**Calculated electron affinity and mean nearest-neighbour distance for films with (11-20) faces that contain sulfur**

Below, the electron affinity and mean nearest-neighbour distance of 15 films with (11-20) faces that contain sulfur are shown. These values were obtained from PBEsol calculations in VASP.

| crystal | crystal structure | film | electron affinity (eV) | mean nearest-neighbour distance (Å) |
|---|---|---|---|---|
| CdHgSeS(11-20) | R3m | 6.4 Å | 4.46 | 2.52 |
| CsLuS2(11-20) | P6_3/mmc | 3.9 Å | 2.16 | 2.77 |
| HgS(11-20) | wurtzite | 8.3 Å | 4.76 | 2.48 |
| MgCdS2(11-20) | – | 8 Å, S at the surface | 3.91 | 2.42 |
| Mg3HgTe3S(11-20) | P3m1 | 8.9 Å | 3.79 | 2.62 |
| CdZnS2(11-20) | P3m1 | 5.9 Å | 3.83 | 2.32 |
| Mg3HgSe2S2(11-20) | P3m1 | 4.1 Å | 3.51 | 2.49 |
| BaS(11-20) | NiAs type | 4.4 Å | 2.29 | 2.95 |
| MgZn3CdS5(11-20) | R3m | 7.8 Å | 3.74 | 2.31 |
| MgCdSeS(11-20) | P3m1 | 4.2 Å | 3.59 | 2.43 |
| Zn3Cd2Se2S3(11-20) | R3m | 4.0 Å | 3.55 | 2.31 |
| Mg3Te2S(11-20) | P-3m1 | 6.0 Å | 4.47 | 2.71 |
| Cd5TeS4(11-20) | R3m | 4.2 Å | 3.74 | 2.48 |
| GeS(11-20) | R3m | 5.6 Å | 4.12 | 2.34 |
| MgS2(11-20) | R-3m | 5.9 Å | 3.74 | 2.22 |

For these crystals, the mean nearest-neighbour distance cannot be told from the electron affinity. No clear relation is found. The electron affinity ranges from 2.16 eV for CsLuS2(11-20) to 4.76 eV for HgS(11-20).